Using the unnamed code with r2SCAN, the substitution energy and distance to the site's neighbours were calculated for 12 point defects in crystals that contain tantalum, and the table below presents them side by side.

```
crystal	crystal structure	defect	substitution energy (eV)	mean distance to neighbours (Å)
Zr5TaGe4	P4/m	In-doped, cell of 30 atoms	1.86	2.87
Ta2GaC	P6_3/mmc	Ge-doped, cell of 32 atoms	5.01	2.39
TaWS4	–	Nb-doped, sheet, cell of 36 atoms	-0.03	2.46
TaNb2SiC4	P3m1	B-doped, cell of 32 atoms	0.73	2.13
TiTaSi4	Amm2	W-doped, cell of 30 atoms	2.14	2.66
Y4TaN5	I4	As-doped, cell of 40 atoms	3.27	2.61
Ti2TaVSi4	Pmm2	Zr-doped, cell of 32 atoms	-0.25	2.88
Ta3Au	Pm-3n	Cu-doped, cell of 32 atoms	0.47	2.83
Ta2W2Si7Ge	Cm	As-doped, cell of 48 atoms	-0.24	2.68
ZrTa2C3	P-3m1	V-doped, cell of 24 atoms	1.85	2.24
HfTa2Nb2C5	R3m	N-doped, cell of 30 atoms	-0.99	2.31
Ta2NbN3	P-62c	Hf-doped, cell of 36 atoms	-1.34	2.21
```

For this set of crystals, the substitution energy and the distance to the site's neighbours vary largely independently of one another. The distance to the site's neighbours ranges from 2.13 Å for B-doped TaNb2SiC4 up to 2.88 Å for Zr-doped Ti2TaVSi4, so these two crystals mark the smallest and the largest distance to the site's neighbours in the table. If we separate out the 3 crystals that contain niobium, their mean distance to the site's neighbours is 2.22 Å, while the others average 2.62 Å.